Listed are 11 crystals of space group P4/mmm that contain hydrogen and their density of states near the Fermi level, density and mean nearest-neighbour distance. The calculations used PBEsol and were carried out in GPAW. The mean atomic mass is given for reference. It is derived from the formula, not computed.

```
crystal  DOS within 0.2 eV of the Fermi level (states/eV per atom)  mean atomic mass (u)  density (g/cm³)  mean nearest-neighbour distance (Å)
SiTeH2                                                         0.3                 39.43              4.2                               1.9427
SiH2Se                                                         0.3                 27.27              3.4                               1.8566
MgScHC                                                         0.1                 20.57              3.0                               2.1534
MgGaHC                                                         0.1                 26.76              4.2                               2.1916
MgInHC                                                         0.1                 38.04              5.1                               2.1957
MgAlHC                                                         0.1                 16.08              2.7                               2.1395
TlH2F                                                          0.1                 56.35              5.7                               1.9900
InH2F                                                          0.1                 33.96              3.7                               1.9446
GaH2F                                                          0.1                 22.68              3.2                               1.7915
Sr2PH                                                          0.1                 51.81              3.6                               2.6487
CaMgH4                                                         0.1                 11.40              1.8                               2.1462
```

As a rule here, the density is higher in crystals whose mean atomic mass is higher. Not every crystal fits. Sr2PH has the higher mean atomic mass (51.81 u, against 26.76 u for MgGaHC) but the lower density (3.6 g/cm³, against 4.2 g/cm³). The lower density of Sr2PH comes from the space its atoms occupy. They need 24.14 Å³ each, compared with 10.65 Å³ for MgGaHC, and this outweighs their greater mass. TlH2F has the highest density in the table, 5.7 g/cm³. The lowest density belongs to CaMgH4, at 1.8 g/cm³.